The table lists the minimum direct gaps of 9 crystals of four elements, calculated with revPBE+D3(BJ) in CP2K. Structural relaxation was carried out earlier with a separate method, r2SCAN. The column for mean atomic mass is derived from the formula, not from the calculations.

```
crystal     structure  minimum direct gap (eV)  mean atomic mass (u)
CaAl2SnO6         R32                    1.342                    31
SrAl2SnO6       I-42m                    1.027                    36
Zn4SiGe3N8         P1                    2.167                    39
SiGe2Sn3N8         Pm                    1.215                    46
Mg2ZnHgO4        Amm2                    0.718                    47
Al2SnPbO6       I-42m                    1.343                    48
SrCaPCl        P4/mmm                    0.452                    49
KAg2AsO4        I-42m                    1.331                    49
Cs2NaBiI6       Fm-3m                    2.294                   126
```

No consistent trend connects the minimum direct gap with the mean atomic mass in this table. Across the table, the minimum direct gap spans from 0.452 eV for SrCaPCl up to 2.294 eV for Cs2NaBiI6.